All values in the table below are results of calculations with PET-MAD-S 1.6 in UPET 0.3.1. They give the volume per atom, Debye temperature and elastic constant C33 of 10 crystals of space group P4/nmm.

| crystal | volume per atom (Å³) | elastic Debye temperature (K) | C33 (GPa) |
|---|---|---|---|
| CaIF | 24.15 | 246 | 47.74 |
| CaClF | 17.17 | 375 | 47.93 |
| HfSiS | 16.56 | 435 | 212.40 |
| NaMgAs | 22.73 | 334 | 74.95 |
| ZrSiSe | 18.77 | 423 | 96.36 |
| NaMgBi | 28.90 | 207 | 54.23 |
| BaGaGeF | 22.26 | 217 | 52.00 |
| HfSiSe | 18.45 | 330 | 64.26 |
| NaMgSb | 27.20 | 281 | 62.31 |
| NaMgP | 21.23 | 505 | 95.11 |

With respect to the elastic constant C33, the extremes are HfSiS at 212.40 GPa and CaIF at 47.74 GPa. The elastic constant C33 and the Debye temperature tend to rise together across the table. An exception is NaMgSb compared with CaClF. Although NaMgSb has the higher elastic constant C33, 62.31 GPa against 47.93 GPa, its Debye temperature of 281 K is lower than the 375 K of CaClF.